For 9 crystals of space group Cm that contain nitrogen, the formation energy and effective electron mass were calculated with r2SCAN+D3(BJ) in VASP 6.6.1, and the results are collected in the following table.

```
crystal    formation energy (eV/atom)  electron mass (mₑ)
AlB7N8                        -1.2563               1.469
AlGaBN3                       -0.7319               0.622
InB4As2N3                     -0.2117               0.468
GaB4As2N3                     -0.2727               0.529
AlB4As2N3                     -0.3941               0.547
Al3B3PN5                      -0.7764               0.762
NaLiSi4N6                     -1.3725               0.492
GaAlN2                        -1.2257               0.259
AlB4P2N3                      -0.5819               0.523
```

Among the crystals listed, InB4As2N3 has the highest formation energy, at -0.2117 eV/atom, whereas the lowest formation energy, -1.3725 eV/atom, belongs to NaLiSi4N6. No clear relation between the formation energy and the effective electron mass can be discerned in this table. Of the crystals listed, 3 contain arsenic. Their mean formation energy is -0.2928 eV/atom, against -0.9908 eV/atom for the others. In the series AlB4As2N3 -0.3941 eV/atom, GaB4As2N3 -0.2727 eV/atom, InB4As2N3 -0.2117 eV/atom, in which a single element is replaced by the next one down its group, the formation energy rises at each step.